# Mean nearest-neighbour distance, band gap, formation energy and density of crystals that contain oxygen

Listed below are 13 crystals that contain oxygen together with their mean nearest-neighbour distance, band gap, formation energy and density. These values were obtained from calculations with PBE performed in VASP.

```json
[
  {"crystal": "Hf3WO8 (P1)", "mean nearest-neighbour distance (Å)": 2.0693, "band gap (eV)": 0.000, "formation energy (eV/atom)": -3.0025, "density (g/cm³)": 10.3},
  {"crystal": "CaMg3O4 (Pm-3m)", "mean nearest-neighbour distance (Å)": 2.2195, "band gap (eV)": 3.381, "formation energy (eV/atom)": -2.6588, "density (g/cm³)": 3.4},
  {"crystal": "Sr3Nb2SnO9 (P4/mmm)", "mean nearest-neighbour distance (Å)": 2.2026, "band gap (eV)": 0.000, "formation energy (eV/atom)": -2.6250, "density (g/cm³)": 5.8},
  {"crystal": "Ta3VO10 (Pmm2)", "mean nearest-neighbour distance (Å)": 1.8904, "band gap (eV)": 1.057, "formation energy (eV/atom)": -2.6127, "density (g/cm³)": 7.2},
  {"crystal": "Ti2NbWO8 (Imm2)", "mean nearest-neighbour distance (Å)": 1.9912, "band gap (eV)": 0.000, "formation energy (eV/atom)": -2.6031, "density (g/cm³)": 6.1},
  {"crystal": "HfPbO3 (P4/mbm)", "mean nearest-neighbour distance (Å)": 2.2096, "band gap (eV)": 2.253, "formation energy (eV/atom)": -2.5747, "density (g/cm³)": 10.2},
  {"crystal": "LaTiAsO6 (P312)", "mean nearest-neighbour distance (Å)": 1.9455, "band gap (eV)": 2.569, "formation energy (eV/atom)": -2.5610, "density (g/cm³)": 5.1},
  {"crystal": "Sr2NbAgO6 (Fm-3m)", "mean nearest-neighbour distance (Å)": 2.1735, "band gap (eV)": 0.000, "formation energy (eV/atom)": -2.1315, "density (g/cm³)": 5.7},
  {"crystal": "ScVSn2O6 (P4/mmm)", "mean nearest-neighbour distance (Å)": 2.0930, "band gap (eV)": 0.000, "formation energy (eV/atom)": -1.9629, "density (g/cm³)": 5.6},
  {"crystal": "AlSbO3 (R-3c)", "mean nearest-neighbour distance (Å)": 1.9992, "band gap (eV)": 1.726, "formation energy (eV/atom)": -1.9508, "density (g/cm³)": 6.1},
  {"crystal": "MgCdSn2O6 (Pmc2_1)", "mean nearest-neighbour distance (Å)": 2.0992, "band gap (eV)": 1.338, "formation energy (eV/atom)": -1.6953, "density (g/cm³)": 6.5},
  {"crystal": "BeAg4O6 (R-3m)", "mean nearest-neighbour distance (Å)": 1.9768, "band gap (eV)": 0.000, "formation energy (eV/atom)": -0.4210, "density (g/cm³)": 5.5},
  {"crystal": "TlBiSeO (P4/mmm)", "mean nearest-neighbour distance (Å)": 2.7459, "band gap (eV)": 0.000, "formation energy (eV/atom)": -0.1615, "density (g/cm³)": 8.7}
]
```

The band gap did not follow the formation energy in any recognizable way among these crystals.